For 7 crystals that contain oxygen, the formation energy and maximum atomic spin moment have been calculated with PBE, using VASP. The results are collected in the table below.

| crystal | formation energy (eV/atom) | max. spin moment of an atom (μB) |
|---|---|---|
| BaTi3O6 (P4/mmm) | -2.6629 | 1.5 |
| TaNbV2O8 (Pm) | -2.5615 | 1.8 |
| GdV2BiO8 (I-4m2) | -2.5172 | 6.8 |
| SrDyCdSbO6 (F-43m) | -2.0726 | 5.0 |
| LaCoAsO (P4/nmm) | -1.8809 | 0.5 |
| Cr3FeO6 (R3) | -1.8013 | 3.8 |
| Mn3MoO8 (P2/m) | -1.7834 | 2.6 |

At the upper end of the range, GdV2BiO8 reaches a maximum atomic spin moment of 6.8 μB. At the lower end stands LaCoAsO, with 0.5 μB. The values of maximum atomic spin moment and formation energy do not appear to be related in any systematic way here.